## Crystals that contain magnesium: formation energy, Young's modulus, bulk modulus and maximum zone-centre phonon frequency without LO shift

Here 10 crystals that contain magnesium are compared by their formation energy, Young's modulus, bulk modulus and maximum zone-centre phonon frequency without LO shift, each value calculated with PET-OMAD-S as implemented in UPET 0.3.1.

```
crystal             formation energy (eV/atom)  Young's modulus (GPa)  bulk modulus (GPa)  max. phonon at Γ, no LO shift (cm⁻¹)
Mg2HgTe2Se (I-4m2)                     -0.6996                   29.4               39.22                                   271
CaMg2Sb2 (P-3m1)                       -0.7343                   65.2               39.82                                   240
MgCd3Te2Se2 (Pm)                       -0.5785                   35.9               43.21                                   284
Li3MgCd4 (P-4m2)                       -0.2536                   54.5               45.21                                   332
Mg3Sn3SeS5 (P3m1)                      -0.9099                   86.5               63.90                                   323
MgHg2Se3 (Immm)                        -0.4495                   55.2               64.32                                   192
MgCdSe2 (R-3m)                         -0.8465                   86.0               65.71                                   243
MgHfAs2 (R-3m)                         -0.7956                  104.9               78.41                                   224
MgNb3 (Pm-3n)                           0.2391                   61.9              128.46                                   300
MgHfAl4N6 (Cm)                         -1.4331                  222.2              172.50                                   746
```

- Of all entries, MgNb3 shows the highest formation energy (0.2391 eV/atom), while MgHfAl4N6 shows the lowest (-1.4331 eV/atom).
- Next, set formation energy against Young's modulus. On the whole, the crystals with a higher formation energy are those with a lower Young's modulus.
- Compare MgNb3 with Mg2HgTe2Se. With 0.2391 eV/atom against -0.6996 eV/atom, MgNb3 has the higher formation energy, and still its Young's modulus is higher: 61.9 GPa against 29.4 GPa.